Below are 9 crystals that contain silicon. Their longitudinal speed of sound, elastic constant C12 and Poisson's ratio come from calculations with LDA, run in GPAW. The mean atomic mass follows from the formula alone. No calculation of the crystal is needed for it.

\begin{tabular}{lrrrr}
\hline
crystal & longitudinal speed of sound (km/s) & mean atomic mass (u) & C12 (GPa) & Poisson's ratio \\
\hline
SiSn3O8 (R-3) & 7.649 & 43 & 188.0 & 0.29 \\
RuSi (P2\_13) & 6.756 & 65 & 187.3 & 0.30 \\
RuSi (CsCl type) & 7.125 & 65 & 153.2 & 0.31 \\
SiC (wurtzite) & 12.184 & 20 & 116.6 & 0.18 \\
HfSiC2 (P3m1) & 5.940 & 58 & 106.7 & 0.34 \\
TiBeSi (P6\_3/mmc) & 8.841 & 28 & 77.2 & 0.20 \\
Si7Sn (P-43m) & 7.200 & 39 & 59.6 & 0.24 \\
Si3As4 (P-43m) & 5.360 & 55 & 47.4 & 0.24 \\
SiSn (wurtzite) & 5.062 & 73 & 40.8 & 0.25 \\
\hline
\end{tabular}

The longitudinal speed of sound is highest for SiC (12.184 km/s) and lowest for SiSn (5.062 km/s). The longitudinal speed of sound and the mean atomic mass tend to move in opposite directions. A crystal with a higher longitudinal speed of sound usually has a lower mean atomic mass. RuSi (CsCl type) and Si3As4 go against this tendency. RuSi (CsCl type) has the higher longitudinal speed of sound of the two (7.125 km/s and 5.360 km/s), but its mean atomic mass of 65 u is higher than that of Si3As4, which is 55 u. Compare RuSi (CsCl type) with Si7Sn. With a longitudinal speed of sound of 7.125 km/s and 7.200 km/s, the two are close. With a mean atomic mass of 65 u and 39 u, they are not.